## Films with (001) faces: mean nearest-neighbour distance, density of states near the Fermi level and work function

Listed below are 8 films with (001) faces with their mean nearest-neighbour distance, density of states near the Fermi level and work function. These are calculated values, obtained with AM05 in SIESTA 5.4.2.

| crystal | crystal structure | film | mean nearest-neighbour distance (Å) | DOS within 0.2 eV of the Fermi level (states/eV per atom) | work function (eV) |
|---|---|---|---|---|---|
| Hf3C2N(001) | I4/mmm | 13.7 Å | 2.2200 | 0.16 | 3.0 |
| TaW2(001) | – | 14 Å, W at the surface | 2.7113 | 0.59 | 4.5 |
| TaReW(001) | – | 14 Å, Re at the surface | 2.6560 | 0.60 | 4.3 |
| NiAuSn(001) | – | 12 Å, Sn at the surface | 2.6524 | 0.70 | 4.3 |
| BaPb(001) | Cmcm | 14.4 Å | 3.3731 | 0.55 | 2.4 |
| TaNbW(001) | – | 14 Å, Nb at the surface | 2.7453 | 0.75 | 4.2 |
| CuAuSn(001) | – | 13 Å, Sn at the surface | 2.6954 | 0.34 | 4.4 |
| TaWMo(001) | – | 14 Å, Mo at the surface | 2.6983 | 0.61 | 4.2 |

There is no evident connection between the work function and the mean nearest-neighbour distance among these crystals. The 4 crystals that contain tantalum have a mean work function of 4.3 eV, the others one of 3.5 eV. The work function is largest for TaW2(001) and smallest for BaPb(001), at 4.5 eV and 2.4 eV.